Density of states near the Fermi level and work function of films that contain silicon

The table below lists density of states near the Fermi level and work function for 10 films that contain silicon, calculated with PBE in VASP. The structures had been relaxed with LDA beforehand.

```
crystal        crystal structure                    film  DOS within 0.2 eV of the Fermi level (states/eV per atom)  work function (eV)
MnCo2Si(110)             Heusler                   7.8 Å                                                        0.7                4.79
CoNiSiGe(110)               P4mm                   6.6 Å                                                        0.7                4.66
SrZrSi2(100)                   –  9 Å, Zr at the surface                                                        1.2                4.19
Si2GeC(11-20)                R3m                   5.0 Å                                                        0.3                4.83
Ni2SiGe(100)                P2_1                   4.5 Å                                                        0.4                4.55
SiGe2C(11-20)                R3m                   7.1 Å                                                        0.2                4.52
BaSi2(11-20)              P6/mmm                   4.1 Å                                                        0.4                3.29
TiSi(100)                   Pnma                   9.6 Å                                                        0.5                2.93
TiSi2(001)                  Cmcm                   8.8 Å                                                        0.3                4.49
Pt2SiGe(100)              Pmn2_1                   7.2 Å                                                        0.4                4.78
```

- The largest work function in the table belongs to Si2GeC(11-20) (4.83 eV), the smallest to TiSi(100) (2.93 eV).
- Sorted by work function, the density of states near the Fermi level values are scattered without a clear pattern.
- For the 5 entries that contain germanium, the average work function comes to 4.67 eV, and for the remainder to 3.94 eV.